The lattice parameter a, band gap and density in this table rest on calculations with HSE06 in the unnamed code and cover 11 crystals of space group I2_12_12_1. The mean atomic mass listed here derives from the formula and needs no calculation.

| crystal | a (Å) | mean atomic mass (u) | band gap (eV) | density (g/cm³) |
|---|---|---|---|---|
| PNO | 4.4906 | 20.3 | 6.806 | 2.7 |
| AsNO | 4.8131 | 35.0 | 3.976 | 3.9 |
| AlAgSeS | 5.7980 | 61.5 | 2.666 | 4.4 |
| Al3AgAsPTe2 | 5.7879 | 68.7 | 1.367 | 4.4 |
| Zn2CdSe3 | 4.1135 | 80.0 | 1.208 | 5.9 |
| Zn2HgS3 | 3.9380 | 71.3 | 1.185 | 6.0 |
| ZnSiSbAs | 5.8256 | 72.5 | 1.061 | 4.9 |
| CdGeAsP | 5.8280 | 72.7 | 1.059 | 5.1 |
| ZnCd2Se3 | 4.1066 | 87.9 | 0.970 | 6.1 |
| Zn2HgSe3 | 4.1348 | 94.7 | 0.416 | 7.0 |
| Zn2HgTe3 | 4.4517 | 119.0 | 0.393 | 7.1 |

- Crystals with a larger band gap tend to have a lower mean atomic mass, though not in every case.
- Zn2CdSe3 runs against this trend. Its band gap is larger than that of ZnSiSbAs (1.208 eV against 1.061 eV), yet its mean atomic mass is higher (80.0 u against 72.5 u).
- The 6 crystals that contain zinc have a mean band gap of 0.872 eV, the others a mean of 3.175 eV.
- The band gap ranges from 0.393 eV for Zn2HgTe3 to 6.806 eV for PNO.